# Table of densities for crystals of space group R-3m that contain palladium

I ran PET-OMAD-S calculations in UPET 0.3.1 for 9 crystals of space group R-3m that contain palladium, and the table gives their densities. The mean atomic mass is fixed by the formula of each crystal, so it is not an output of the calculations.

```
crystal  density (g/cm³)  mean atomic mass (u)
FePdSi4              5.4                  45.8
PdRhO2               8.5                  60.3
PdRuO2               8.9                  59.9
PdIrO2              11.0                  82.7
PdRu                12.4                 103.7
AuPd4               13.8                 124.5
AuPd3               14.2                 129.1
AuPd                16.1                 151.7
PdPt                17.0                 150.8
```

In this set, PdPt has the highest density and FePdSi4 the lowest density, with values of 17.0 g/cm³ and 5.4 g/cm³. The density and the mean atomic mass tend to move together in this set: crystals with a higher density usually have a higher mean atomic mass.

Against this trend, PdRuO2 has a mean atomic mass of 59.9 u, which is lower than the 60.3 u of PdRhO2, although its density of 8.9 g/cm³ is higher than the 8.5 g/cm³ of PdRhO2. More room per atom makes PdRhO2 the less dense crystal. With 11.8 Å³ against 11.1 Å³ for PdRuO2, the volume outweighs the heavier atoms of PdRhO2. I split the table into the 3 crystals that contain gold and the others. The mean density is 14.7 g/cm³ in the first group and 10.5 g/cm³ in the second.